**Calculated effective electron mass and minimum direct gap of crystals that contain tantalum**

The table below summarises the effective electron mass and minimum direct gap of 15 crystals that contain tantalum. All values were obtained from r2SCAN calculations performed in VASP. The calculations employ structures relaxed in advance with PBEsol.

| crystal | electron mass (mₑ) | minimum direct gap (eV) |
|---|---|---|
| Li4YTaO6 (C2) | 0.88 | 4.55 |
| Ba2TaAlO6 (Fm-3m) | 0.90 | 4.12 |
| Ba2ScTaO6 (Fm-3m) | 0.57 | 3.62 |
| Ta2Te2O9 (Fdd2) | 0.91 | 3.47 |
| Ba2ScTaO6 (P4/mmm) | 0.61 | 3.34 |
| ScTaPb2O6 (Amm2) | 1.05 | 3.24 |
| Ta3Al3N8 (Pm) | 1.00 | 2.83 |
| Sr2TaBiO6 (Pmm2) | 2.09 | 2.47 |
| TaPb2BiO6 (Amm2) | 0.54 | 2.11 |
| Ta3B3N8 (P-6) | 1.04 | 2.01 |
| Ba2TaSbO6 (R-3) | 0.46 | 1.98 |
| TaSbO5 (Pmma) | 0.50 | 1.27 |
| Ta2Te2S9 (Fdd2) | 1.28 | 1.16 |
| TaIrO4 (P2_1/c) | 0.87 | 1.06 |
| Ta2Te2Se9 (Fdd2) | 0.95 | 0.68 |

Values of the effective electron mass range from 0.46 mₑ for Ba2TaSbO6 to 2.09 mₑ for Sr2TaBiO6. The effective electron mass and the minimum direct gap do not appear to be related in any systematic way here.